Table of substitution energy, change in volume per atom and distance to the site's neighbours for point defects in crystals that contain bismuth

Below are the substitution energy, change in volume per atom and distance to the site's neighbours of 9 point defects in crystals that contain bismuth. They were calculated, not measured. The method was rev-vdW-DF2, and the program was VASP 6.6.1.

| crystal | crystal structure | defect | substitution energy (eV) | change in volume (%) | mean distance to neighbours (Å) |
|---|---|---|---|---|---|
| GeBi2Se4 | R3m | Sb-doped, cell of 28 atoms | 0.15 | 1.625 | 2.748 |
| BiSeI | Pnma | S-doped, cell of 24 atoms | 1.85 | -1.555 | 2.768 |
| BiSe | P-3m1 | Sb-doped, cell of 36 atoms | 0.01 | -0.248 | 2.966 |
| BiI | C2/m | Sn-doped, cell of 24 atoms | 0.63 | -0.777 | 2.999 |
| GeBi2Te4 | R-3m | Ga-doped, cell of 28 atoms | -0.07 | -0.571 | 3.018 |
| GeBi4Se7 | P-3m1 | Pb-doped, cell of 36 atoms | 0.30 | -0.710 | 3.041 |
| Bi2Te3 | R-3m | Sb-doped, cell of 35 atoms | 0.86 | -1.065 | 3.051 |
| BiSI | Pnma | Te-doped, cell of 24 atoms | 1.87 | -0.956 | 3.138 |
| SnBiSbTe4 | R3m | Pb-doped, cell of 28 atoms | -0.07 | -0.677 | 3.219 |

The 3 crystals that contain iodine have a mean substitution energy of 1.45 eV. The others have a mean of 0.20 eV. The table shows a tendency. A higher substitution energy usually comes with a smaller change in volume per atom. Sb-doped GeBi2Se4 does not fit this pattern when set beside Pb-doped SnBiSbTe4. Its substitution energy is higher, 0.15 eV against -0.07 eV. Its change in volume per atom is larger, 1.625 % against -0.677 %.